### Point defects in crystals that contain tin: calculated change in volume per atom and distance to the site's neighbours

For 8 point defects in crystals that contain tin, the change in volume per atom and distance to the site's neighbours were calculated with GFN1-xTB using tblite 0.8.0, and the results are collected in the table below.

\begin{tabular}{lrrrr}
\hline
crystal & crystal structure & defect & change in volume (\%) & mean distance to neighbours (Å) \\
\hline
Si5SnC6 & P3m1 & 5\% Ga & 0.77 & 2.09 \\
Si7Ge8Sn & Cm & B-doped, cell of 32 atoms & -2.83 & 2.20 \\
Si2Sn & F222 & P-doped, +1.6\% biaxial strain in the (110) plane, cell of 30 atoms & -0.51 & 2.39 \\
Si3GeSn & R3m & In-doped, cell of 30 atoms & -0.84 & 2.63 \\
Si5Sn3 & Amm2 & Ga-doped, cell of 32 atoms & -1.81 & 2.65 \\
Ge3Sn & R3m & 25\% In & -1.36 & 2.65 \\
Si3Sn & P-4m2 & Bi-doped, cell of 32 atoms & 0.45 & 2.68 \\
Si2Ge3Sn & Imm2 & Sb-doped, +2.4\% biaxial strain in the (001) plane, cell of 30 atoms & 0.14 & 2.72 \\
\hline
\end{tabular}

In this table, the distance to the site's neighbours and the change in volume per atom show no clear relationship. The largest distance to the site's neighbours in the table belongs to Sb-doped Si2Ge3Sn, at 2.72 Å, and the smallest to Si5SnC6 with 5% Ga, at 2.09 Å.